# Calculated maximum atomic spin moment and volume per atom of crystals of space group Pmmm

Unnamed-code calculations with PBE give the maximum atomic spin moment and volume per atom listed here for 7 crystals of space group Pmmm.

```
crystal        max. spin moment of an atom (μB)  volume per atom (Å³)
FeCoNi2Pd2Pt2                              3.20                 13.54
Fe3Co4Pd5                                  3.11                 13.21
MnMoB4                                     2.22                  8.30
HfTi2VSe8                                  1.27                 23.59
HfTi2VS8                                   0.98                 20.28
TiV3O8                                     0.86                 10.15
HfTi2VO8                                   0.83                 11.09
```

The volume per atom is largest for HfTi2VSe8, at 23.59 Å³, and smallest for MnMoB4, at 8.30 Å³. Between the maximum atomic spin moment and the volume per atom of these crystals no clear connection appears. Among the 3 crystals that contain hafnium, the mean volume per atom is 18.32 Å³. Among the others it is 11.30 Å³.